**A table of lattice parameter a, elastic constant C33 and transverse speed of sound for crystals of space group P-42m**

We begin with a table of 9 crystals of space group P-42m. It shows the lattice parameter a, elastic constant C33 and transverse speed of sound of each crystal, calculated in the unnamed plane-wave code with PBEsol.

| crystal | a (Å) | C33 (GPa) | transverse speed of sound (km/s) |
|---|---|---|---|
| ScAl2InN4 | 4.588 | 240 | 3.92 |
| Sc2Ga5InN8 | 4.627 | 229 | 3.49 |
| YAl2InN4 | 4.676 | 218 | 3.35 |
| Si14SnC | 5.368 | 152 | 4.49 |
| Si14GeSn | 5.513 | 145 | 4.42 |
| Ga4SbAs2P | 5.721 | 105 | 2.81 |
| ZnAl2Te4 | 5.885 | 56 | 2.08 |
| Al2HgTe4 | 5.941 | 44 | 1.69 |
| Al2CdTe4 | 5.949 | 44 | 1.81 |

There is a general tendency for the elastic constant C33 to be higher where the transverse speed of sound is higher. Not every crystal fits this picture. For Si14SnC the transverse speed of sound is 4.49 km/s, which is higher than the 3.92 km/s of ScAl2InN4, but for ScAl2InN4 the elastic constant C33 is 240 GPa, and that of Si14SnC, 152 GPa, is lower. A further exception concerns Si14GeSn and Sc2Ga5InN8: Si14GeSn has the higher transverse speed of sound (4.42 km/s against 3.49 km/s), yet its elastic constant C33 is lower than that of Sc2Ga5InN8 (145 GPa against 229 GPa). If we separate the 3 crystals that contain tellurium from the rest, we find an average transverse speed of sound of 1.86 km/s for this group and 3.75 km/s for the remaining crystals.